# Films that contain silicon: surface energy and work function

For 9 films that contain silicon, I ran LDA calculations in SIESTA and collected the surface energy and work function in the table below.

```json
[
  {"crystal": "HfTaSi4(100)", "crystal structure": "Pmma", "film": "7.2 Å", "surface energy (J/m²)": 1.7, "work function (eV)": 4.5},
  {"crystal": "BaSi(001)", "crystal structure": "Cmcm", "film": "16.4 Å", "surface energy (J/m²)": 0.7, "work function (eV)": 2.2},
  {"crystal": "NiSi(001)", "crystal structure": "P2_13", "film": "8.9 Å", "surface energy (J/m²)": 1.3, "work function (eV)": 4.8},
  {"crystal": "CaPd2Si2(100)", "crystal structure": "I4/mmm", "film": "8.3 Å", "surface energy (J/m²)": 1.5, "work function (eV)": 4.1},
  {"crystal": "Hf2Si(101)", "crystal structure": "I4/mcm", "film": "4.0 Å", "surface energy (J/m²)": 2.6, "work function (eV)": 3.5},
  {"crystal": "Si3C(11-20)", "crystal structure": "P3m1", "film": "10.1 Å", "surface energy (J/m²)": 0.8, "work function (eV)": 4.7},
  {"crystal": "ZrTiSi2(100)", "crystal structure": "Pmn2_1", "film": "9.2 Å", "surface energy (J/m²)": 2.3, "work function (eV)": 3.7},
  {"crystal": "Co2SiGe(100)", "crystal structure": "P2_1", "film": "8.9 Å", "surface energy (J/m²)": 2.0, "work function (eV)": 4.7},
  {"crystal": "ZrPtSi2(100)", "crystal structure": "Pmn2_1", "film": "8.1 Å", "surface energy (J/m²)": 1.6, "work function (eV)": 4.2}
]
```

There is no clear trend between the surface energy and the work function here. The surface energy ranges from 0.7 J/m² for BaSi(001) up to 2.6 J/m² for Hf2Si(101).